# Calculated formation energy and maximum zone-centre phonon frequency without LO shift of crystals of three elements

The table lists the formation energy and maximum zone-centre phonon frequency without LO shift of 10 crystals of three elements, as calculated with optPBE-vdW in VASP 6.6.1.

```
crystal          structure  formation energy (eV/atom)  max. phonon at Γ, no LO shift (cm⁻¹)
La2BiTe           I4_1/amd                     −1.3808                                132.20
CsBaBr3               Pnma                     −2.3902                                144.03
InAuPd2             P4/mmm                     −0.4089                                168.14
Ga2TeSe2               R3m                     −0.3254                                217.52
AlWS4                 Cmmm                     −0.7208                                422.92
SiPbO3    cubic perovskite                     −1.9515                                527.67
SrAgO2              P4/mmm                     −1.7110                                528.72
SnPb3O6                 R3                     −1.3716                                549.50
SrSiO3    cubic perovskite                     −2.9315                                595.25
CdGeN2                R-3m                      0.6717                                854.55
```

No clear relation between the maximum zone-centre phonon frequency without LO shift and the formation energy is seen in this table. Of the listed crystals, CdGeN2 has the highest formation energy, at 0.6717 eV/atom, and SrSiO3 the lowest, at −2.9315 eV/atom.